### Calculated effective electron mass and band gap for crystals of space group Cm

For 9 crystals of space group Cm we calculated the effective electron mass and band gap with LDA in GPAW, and the results are gathered in the table below. Before these calculations, all structures were relaxed with PBEsol. While the other values are calculated, the mean atomic mass is read off from the composition given by the formula.

```
crystal        mean atomic mass (u)  electron mass (mₑ)  band gap (eV)
MgZn3Hg2Te6                     116               0.043           0.30
CsPTeH2O3                        43               0.619           2.55
SnPI                             92               0.237           0.37
B3SbAsP                          43               0.298           0.64
ScAlGa3InN6                      40               0.214           1.76
ZrWMoO8                          45               0.832           2.72
HfSnPb4Sb2O13                    75               0.312           1.35
Ga3InP4                          56               0.104           1.07
BaZr2PbO6                        62               0.667           3.37
```

The effective electron mass and the band gap broadly move together here, with a larger effective electron mass typically paired with a larger band gap. One exception to this is SnPI, which has a larger effective electron mass than Ga3InP4 (0.237 mₑ against 0.104 mₑ), yet its band gap of 0.37 eV is smaller than the 1.07 eV of Ga3InP4. The 4 crystals that contain oxygen have a mean band gap of 2.50 eV, while the others average 0.83 eV.